For 6 crystals of space group I4_122, the band gap and volume per atom were calculated with PBEsol in the unnamed code. The results are given below. Unlike the other columns, the mean atomic mass follows from the formula alone.

```
crystal,mean atomic mass (u),band gap (eV),volume per atom (Å³)
Ta8Ni3Pt,152,0.000,15.76
CdAs2,87,0.266,24.58
ZnAs2,72,0.309,20.79
CdP2,58,0.696,21.64
NiCuO2,39,0.000,10.11
MnCuO2,38,0.000,10.94
```

CdAs2 shows the largest volume per atom in the table (24.58 Å³). The smallest volume per atom belongs to NiCuO2 (10.11 Å³). Ranked by volume per atom, the crystals largely follow the same ranking in band gap, but the match is not exact. The tendency does not hold for CdAs2 and ZnAs2. Although CdAs2 has a larger volume per atom (24.58 Å³ against 20.79 Å³), its band gap is smaller (0.266 eV against 0.309 eV).